The table below holds 16 films that contain indium. Its columns give the electron affinity and band gap. The values come from calculations with PBE+D3(BJ) in GPAW 26.7.0. These calculations use structures that were relaxed with PBEsol.

```
crystal           crystal structure    film  electron affinity (eV)  band gap (eV)
In2SbAs(11-20)                  R3m   4.5 Å                     3.4           1.36
LiInTe2(11-20)                 P3m1   6.8 Å                     4.1           1.27
AlInAsP(11-20)                  R3m  12.2 Å                     4.0           1.05
AlInP2(11-20)                   R3m   8.0 Å                     4.0           1.47
GaIn2P3(100)                  I-4m2   4.0 Å                     3.8           1.54
Ga2InAs2P(100)                I-4m2   4.0 Å                     3.6           1.26
AgInTe2(11-20)                  R3m   6.9 Å                     4.5           0.37
InCuSe2(110)                  I-42d   6.1 Å                     4.5           0.65
InAgGe2O6(11-20)                R-3  10.4 Å                     5.6           1.26
GaInAsN(11-20)                 P3m1   5.6 Å                     4.5           0.51
GaInO3(001)                    C2/m  11.8 Å                     6.0           0.57
GaInBiSb(11-20)                 R3m   4.5 Å                     3.7           0.90
GaInP2(11-20)                   R3m   8.0 Å                     3.9           1.38
InAuTe2(11-20)                 P3m1   9.1 Å                     4.2           0.89
In2CuAgS4(100)                  I-4   8.4 Å                     4.2           0.78
AlIn4Sb3As2(010)                 Cm   6.7 Å                     4.4           0.26
```

Look at the electron affinity and the band gap side by side. Where the electron affinity is larger, the band gap is mostly smaller. One exception is AlInP2(11-20) against Ga2InAs2P(100). AlInP2(11-20) has the larger electron affinity (4.0 eV against 3.6 eV). Yet its band gap is larger: 1.47 eV against 1.26 eV. Likewise, compare InAgGe2O6(11-20) with In2CuAgS4(100). The electron affinity of InAgGe2O6(11-20) is 5.6 eV, and that of In2CuAgS4(100) is 4.2 eV. The larger electron affinity belongs to InAgGe2O6(11-20). The band gap of InAgGe2O6(11-20) is nevertheless larger, with 1.26 eV against 0.78 eV. Consider the 5 crystals that contain phosphorus. Their band gap averages 1.34 eV. For all other crystals, the average is 0.80 eV.